Results for crystals of space group Im-3m that contain oxygen: band gap, density and lattice parameter a

We calculate the band gap, density and lattice parameter a of 11 crystals of space group Im-3m that contain oxygen with PBE, using VASP, and collect the values in the table below. The column for mean atomic mass comes from the formula alone and not from the calculations.

| crystal | band gap (eV) | density (g/cm³) | a (Å) | mean atomic mass (u) |
|---|---|---|---|---|
| Ba4Sn3PbO12 | 0.0 | 7.15 | 8.461 | 65 |
| ReW3O12 | 0.0 | 6.90 | 7.649 | 58 |
| K3W4O12 | 0.0 | 7.15 | 7.859 | 55 |
| La4AlFe3O12 | 0.0 | 6.81 | 7.715 | 47 |
| Ba4TiSn3O12 | 1.9 | 6.65 | 8.300 | 57 |
| Ba4HfSn3O12 | 1.9 | 7.20 | 8.379 | 64 |
| Sr4ZrTi3O12 | 2.0 | 5.04 | 8.002 | 39 |
| Ba4ZrSn3O12 | 2.2 | 6.67 | 8.397 | 59 |
| LaY3Al4O12 | 3.0 | 5.61 | 7.476 | 35 |
| La3YAl4O12 | 3.3 | 6.16 | 7.574 | 40 |
| BaSr3Hf4O12 | 3.7 | 7.58 | 8.304 | 65 |

Crystals with a larger lattice parameter a tend to have a higher mean atomic mass as well, though the relation is not strict. Sr4ZrTi3O12 and ReW3O12 go against this tendency: Sr4ZrTi3O12 has the larger lattice parameter a (8.002 Å against 7.649 Å), yet its mean atomic mass is lower (39 u against 58 u). The lattice parameter a is largest for Ba4Sn3PbO12, at 8.461 Å, and smallest for LaY3Al4O12, at 7.476 Å. With PBE, band gaps typically come out smaller than in measurements.